**Calculated work function, surface energy and density of states near the Fermi level for films with (110) faces**

The table below lists the work function, surface energy and density of states near the Fermi level of 15 films with (110) faces, calculated with PBEsol in VASP.

\begin{tabular}{lrrrrr}
\hline
crystal & crystal structure & film & work function (eV) & surface energy (J/m²) & DOS within 0.2 eV of the Fermi level (states/eV per atom) \\
\hline
Pt(110) & fcc & 15.2 Å & 5.4 & 2.31 & 1.843 \\
RuO2(110) & I4\_1/amd & 5.4 Å & 4.8 & 1.66 & 1.087 \\
Al(110) & fcc & 9.9 Å & 4.0 & 1.18 & 0.514 \\
FeCo2Si(110) & Heusler & 5.9 Å & 4.9 & 2.27 & 0.779 \\
InN(110) & rock salt & 16.5 Å & 4.5 & 1.68 & 0.112 \\
LiSc(110) & P4/mmm & 12.5 Å & 3.2 & 0.92 & 1.439 \\
WMoSi4(110) & P4/mmm & 9.0 Å & 4.4 & 2.49 & 0.455 \\
ScBi(110) & rock salt & 6.3 Å & 4.1 & 1.10 & 0.652 \\
Ru(110) & fcc & 8.0 Å & 4.4 & 3.26 & 1.201 \\
Fe2CoAu(110) & Pmmm & 4.3 Å & 4.9 & 1.82 & 1.061 \\
Ti2ZnAg(110) & P4/mmm & 4.0 Å & 4.0 & 1.71 & 1.261 \\
VWGe4(110) & C2/m & 6.1 Å & 4.7 & 1.84 & 0.565 \\
Al5Co4Pt(110) & P4/mmm & 4.0 Å & 4.8 & 2.33 & 1.125 \\
Li2InAg(110) & F-43m & 9.2 Å & 4.0 & 0.85 & 0.300 \\
Al3CoNi2(110) & P4/mmm & 8.0 Å & 4.8 & 2.02 & 0.646 \\
\hline
\end{tabular}

Of all the crystals listed, Pt(110) comes out with the highest density of states near the Fermi level (1.843 states/eV per atom), while InN(110) has the lowest (0.112 states/eV per atom). The surface energy does not follow the density of states near the Fermi level in any clear way here.